This entry collects minimum direct gaps of 16 crystals that contain phosphorus. We calculated everything with HSE06, using the unnamed code. All geometries had been relaxed with PBEsol before this step. Mean atomic mass is worked out from the formula, not computed in the runs.

| crystal | mean atomic mass (u) | minimum direct gap (eV) |
|---|---|---|
| Ga2AsP (P3m1) | 61.3 | 1.61 |
| ZnSiSbP (I2_12_12_1) | 61.5 | 1.06 |
| CaCdGeP2 (P6_3mc) | 57.4 | 0.59 |
| AlGa3As2P2 (Cm) | 56.0 | 2.13 |
| Ba2Ag2SbP (P-6m2) | 107.2 | 0.59 |
| SrCaPI (Pmm2) | 71.4 | 1.87 |
| Al2SbP (R3m) | 51.7 | 1.12 |
| Ta2NbPO10 (Pmm2) | 46.1 | 2.32 |
| Ga3SbAsP (Cm) | 72.8 | 1.29 |
| Ni2PBr (P-4m2) | 57.1 | 0.95 |
| Al2Ga4AsP5 (Pmm2) | 46.9 | 2.24 |
| AlGa2As2P (P3m1) | 57.9 | 1.87 |
| RuP4 (P-1) | 45.0 | 2.16 |
| Al2GaInP4 (R3m) | 45.3 | 2.22 |
| Al2Ga2As3P (Amm2) | 56.1 | 2.01 |
| Al2InSbP2 (P3m1) | 58.7 | 1.28 |

- With mean atomic mass values of 57.1 u and 57.9 u, Ni2PBr and AlGa2As2P are almost level, yet their minimum direct gaps differ clearly (0.95 eV against 1.87 eV).
- There is a general tendency for a higher mean atomic mass to come with a smaller minimum direct gap.
- SrCaPI and Ni2PBr don't fit this. The mean atomic mass of SrCaPI is higher (71.4 u vs. 57.1 u), but its minimum direct gap of 1.87 eV is larger than the 0.95 eV of Ni2PBr.
- If we group the 5 crystals that contain antimony on their own, their minimum direct gap averages 1.07 eV. The others average 1.82 eV.

Whether all of these crystals can be made is not something these calculations tell us, and some of them exist only on paper.